Maximum atomic spin moment, volume per atom and lattice parameter b of crystals of space group Pmma that contain carbon

The table lists the maximum atomic spin moment, volume per atom and lattice parameter b of 9 crystals of space group Pmma that contain carbon, calculated with PBE in VASP 6.6.1.

```
crystal,max. spin moment of an atom (μB),volume per atom (Å³),b (Å)
NbFeC,1.19,10.83,3.02
TaCoC,0.50,11.01,2.99
Nb3NiRu2C3,0.00,11.69,2.96
VRuC,0.00,10.54,2.83
MnZn5Ir6C3,2.29,12.60,2.79
Zn3Ni2Rh7C3,0.55,12.13,2.76
Co7Hg5C3,0.87,13.20,2.75
Zn5Co7BC2,0.33,10.42,2.65
Zn5Fe7C3,1.77,10.74,2.62
```

Of all entries, NbFeC has the largest lattice parameter b (3.02 Å) and Zn5Fe7C3 the smallest lattice parameter b (2.62 Å). Within this table, the lattice parameter b cannot be read from the maximum atomic spin moment.